**A table of work function and density of states near the Fermi level for films with (010) faces that contain nitrogen**

Using SIESTA with LDA, I calculated the work function and density of states near the Fermi level of 7 films with (010) faces that contain nitrogen, and these are the values. The geometries used here had been relaxed with PBE in advance.

```
crystal,crystal structure,film,work function (eV),DOS within 0.2 eV of the Fermi level (states/eV per atom)
Ta2NbCN2(010),Amm2,9.2 Å,4.5,0.50
ZrHfTiN3(010),Imm2,4.5 Å,2.5,0.51
TaNbCN(010),Cm,4.5 Å,4.0,0.69
Ta3CN2(010),Amm2,13.8 Å,4.5,0.38
Hf4CN(010),Cmmm,3.8 Å,3.4,0.94
Zr2HfCN2(010),Imm2,4.6 Å,2.6,0.41
Hf2TiCN2(010),Imm2,9.0 Å,3.0,0.28
```

The work function and the density of states near the Fermi level do not appear to be related in any clear way here. For the 3 crystals that contain tantalum, the work function averages 4.3 eV, while the others average 2.9 eV.